## The defect formation energy and maximum shift of a host atom of point defects in crystals that contain silicon

For 6 point defects in crystals that contain silicon we have calculated the defect formation energy and maximum shift of a host atom with PBE, using the unnamed plane-wave code, and the results are collected in the following table.

\begin{tabular}{lrrrr}
\hline
crystal & crystal structure & defect & defect formation energy (eV) & max. shift of a host atom (Å) \\
\hline
Mg2SiO4 & spinel & Mg vacancy, cell of 55 atoms & 7.9 & 0.146 \\
Nb3WSi8 & Immm & Nb vacancy (site 1 of 2), cell of 35 atoms & 4.4 & 0.127 \\
TiReSi & P-62m & Re-on-Si antisite (6-fold site), cell of 27 atoms & 3.7 & 0.103 \\
Ta3SiGe5 & C2 & Ta vacancy (next to 9 Ge and 1 Si), cell of 26 atoms & 2.2 & 0.195 \\
NiPdSi2 & P2\_1/m & Ni vacancy, cell of 31 atoms & 1.8 & 0.215 \\
SiGe5Sn6 & Cm & H interstitial, cell of 25 atoms & 1.0 & 0.556 \\
\hline
\end{tabular}

On the whole, crystals with a larger maximum shift of a host atom tend to have a lower defect formation energy, although the trend is not without exceptions. Looking closely, the Mg vacancy in Mg2SiO4 and the Re-on-Si antisite in TiReSi do not fit the pattern. The maximum shift of a host atom is 0.146 Å for the Mg vacancy in Mg2SiO4 and 0.103 Å for the Re-on-Si antisite in TiReSi, while the defect formation energy is 7.9 eV for the Mg vacancy in Mg2SiO4 and 3.7 eV for the Re-on-Si antisite in TiReSi, so the defect formation energy of the Mg vacancy in Mg2SiO4 is higher. The maximum shift of a host atom is largest for the H interstitial in SiGe5Sn6, where it reaches 0.556 Å, and smallest for the Re-on-Si antisite in TiReSi, where it comes to 0.103 Å. The energies listed are those of neutral defects, where atoms are exchanged with the pure elements.